Table of mean nearest-neighbour distance and surface energy for films with (110) faces that contain antimony

PET-MAD-S 1.6 calculations in UPET 0.3.1 gave the mean nearest-neighbour distance and surface energy listed here for 11 films with (110) faces that contain antimony.

```
crystal          crystal structure    film  mean nearest-neighbour distance (Å)  surface energy (J/m²)
K3Sb(110)                    Fm-3m   5.9 Å                               3.5434                  0.251
Na2Mg2SbAs(110)               Pmma   4.5 Å                               2.6920                  0.507
YPtSb(110)            half-Heusler   9.2 Å                               2.7591                  1.193
BSb(110)               zinc blende   9.3 Å                               2.2346                  1.381
Sr2MgSb2(110)               Cmc2_1   9.2 Å                               2.9554                  0.848
BaZnPdSb2(110)              P4/nmm   7.1 Å                               2.8443                  0.638
AlSb(110)              zinc blende  13.2 Å                               2.6607                  0.657
Ba2AgSb(110)               Heusler   5.9 Å                               3.4865                  0.479
InAu3Sb2(110)               I4/mmm   8.4 Å                               2.7691                  0.353
InSb(110)              zinc blende   9.4 Å                               2.8164                  0.465
CoSbO4(110)                   Imma   6.3 Å                               1.8968                  1.218
```

Of all entries, K3Sb(110) has the largest mean nearest-neighbour distance (3.5434 Å) and CoSbO4(110) the smallest mean nearest-neighbour distance (1.8968 Å). In most cases, a crystal with a larger mean nearest-neighbour distance has a lower surface energy. Sr2MgSb2(110) goes against this: its mean nearest-neighbour distance is larger than that of Na2Mg2SbAs(110) (2.9554 Å against 2.6920 Å), yet its surface energy is higher (0.848 J/m² against 0.507 J/m²). Likewise, YPtSb(110) has a larger mean nearest-neighbour distance than AlSb(110) (2.7591 Å against 2.6607 Å), yet its surface energy is higher, at 1.193 J/m² against 0.657 J/m². Similar mean nearest-neighbour distance does not mean similar surface energy: YPtSb(110) and InAu3Sb2(110) have 2.7591 Å and 2.7691 Å, but 1.193 J/m² and 0.353 J/m².